This table holds calculated values of the surface energy and band gap for 15 films that contain arsenic. All calculations used PBEsol and were run in VASP.

```
crystal	crystal structure	film	surface energy (J/m²)	band gap (eV)
Li2AlAuAs2(11-20)	R3m	4.3 Å	0.393	1.77
Al2Ga2SbAs3(11-20)	R3m	8.2 Å	0.656	0.83
AlInSbAs(11-20)	R3m	4.3 Å	0.412	1.51
InBAs2(11-20)	P3m1	3.8 Å	0.196	0.87
MgSiAs2(110)	I-42d	8.4 Å	0.712	0.85
Ga2AsP(100)	P-4m2	13.7 Å	0.774	0.69
BaPdAs(11-20)	P-6m2	6.5 Å	0.915	0.00
GaIn2AsN2(010)	Imm2	7.5 Å	0.867	0.00
In2SbAs(11-20)	P3m1	8.9 Å	0.381	0.96
TaAs2(100)	C2/m	16.2 Å	1.740	0.00
Al2InAs2P(100)	I-4m2	4.1 Å	0.626	1.53
SrNiAgAs2(100)	I-4m2	4.3 Å	0.743	0.00
TiAsTe(100)	Immm	3.5 Å	0.866	0.00
NiAs2(001)	Pnnm	5.4 Å	1.296	0.00
NbSiAs(100)	P4/nmm	5.2 Å	2.185	0.00
```

The surface energy ranges from 0.196 J/m² for InBAs2(11-20) to 2.185 J/m² for NbSiAs(100). As a rule, the surface energy tends to be lower where the band gap is larger. Compare Al2InAs2P(100) and InBAs2(11-20): Al2InAs2P(100) has a larger band gap, 1.53 eV against 0.87 eV, and still its surface energy of 0.626 J/m² is higher than the 0.196 J/m² of InBAs2(11-20).